The rows hold 7 crystals that contain ruthenium. Their volume per atom and elastic constant C12 are calculated values, obtained with rev-vdW-DF2 in VASP. The mean atomic masses need no calculation. The formulas fix them.

| crystal | structure | volume per atom (Å³) | mean atomic mass (u) | C12 (GPa) |
|---|---|---|---|---|
| RuS2 | Pa-3 | 14.876 | 55.1 | 62 |
| AlRu | CsCl type | 13.377 | 64.0 | 152 |
| RuSi | CsCl type | 12.564 | 64.6 | 134 |
| RuSe2 | Pa-3 | 17.808 | 86.3 | 60 |
| FeRu2Sn | Heusler | 14.795 | 94.2 | 167 |
| CoRu2Sn | Heusler | 14.500 | 94.9 | 169 |
| PtRu3 | Cu3Au type | 13.942 | 124.6 | 218 |

Mean atomic mass and elastic constant C12 go together, as a rule. A higher mean atomic mass mostly comes with a higher elastic constant C12. One exception is RuSe2. Its mean atomic mass is higher than that of AlRu, 86.3 u against 64.0 u. Yet its elastic constant C12 is lower, 60 GPa against 152 GPa. The highest elastic constant C12 belongs to PtRu3 (218 GPa), and the lowest elastic constant C12 to RuSe2 (60 GPa).